This table covers 8 films that contain silicon. For each, the density of states near the Fermi level and work function were computed with PBE. VASP was used. Relaxation of the structures was done beforehand, with LDA.

```
crystal,crystal structure,film,DOS within 0.2 eV of the Fermi level (states/eV per atom),work function (eV)
MnCo2Si(110),Heusler,5.8 Å,0.8,4.7
Pt2SiGe(100),Pmn2_1,5.4 Å,0.4,4.7
MoSiGe(100),Pmn2_1,10.1 Å,0.2,4.6
Ni2SiGe(100),P2_1,4.5 Å,0.4,4.6
TiSi2(001),Cmcm,5.3 Å,0.4,4.5
Si2GeC(11-20),R3m,10.0 Å,0.3,4.4
BaSi2(11-20),P6/mmm,8.1 Å,0.3,3.2
HfSi(100),Pnma,6.8 Å,0.5,2.8
```

The work function and the density of states near the Fermi level are not related in any clear way here. At the top of the range in density of states near the Fermi level stands MnCo2Si(110), with 0.8 states/eV per atom. At the bottom stands MoSiGe(100), with 0.2 states/eV per atom.